This table holds calculated work function and density of states near the Fermi level for 13 films with (111) faces. The method was PBEsol, and the program was GPAW. Before these calculations, the geometries were relaxed with PBE.

\begin{tabular}{lrrrr}
\hline
crystal & crystal structure & film & work function (eV) & DOS within 0.2 eV of the Fermi level (states/eV per atom) \\
\hline
Au(111) & fcc & 12.0 Å & 5.303 & 0.3 \\
NiSi2(111) & fluorite & 15.7 Å & 4.653 & 0.3 \\
Al3Ni(111) & Cu3Au type & 11.1 Å & 4.145 & 0.4 \\
MgCd3(111) & – & 10 Å, Cd at the surface & 4.050 & 0.4 \\
AuBi2(111) & fluorite & 8.2 Å & 4.094 & 0.4 \\
Au3Pt2(111) & – & 12 Å, Pt at the surface & 5.852 & 0.6 \\
Ni3Sb2As4(111) & – & 10 Å, Sb at the surface & 4.494 & 0.6 \\
TiH2(111) & fluorite & 12.8 Å & 4.252 & 0.7 \\
ScPt3(111) & – & 9 Å, Sc at the surface & 4.953 & 1.0 \\
Ta4Au(111) & – & 10 Å, Au at the surface & 4.662 & 1.2 \\
Fe(111) & bcc & 10.6 Å & 4.016 & 1.2 \\
FeNi6Pt(111) & – & 8 Å, Fe at the surface & 5.128 & 1.4 \\
Pd(111) & fcc & 13.7 Å & 5.386 & 2.3 \\
\hline
\end{tabular}

The work function hardly separates NiSi2(111) (4.653 eV) from Ta4Au(111) (4.662 eV). The density of states near the Fermi level does, at 0.3 states/eV per atom and 1.2 states/eV per atom. Sorting by work function does not sort the density of states near the Fermi level in any clear way.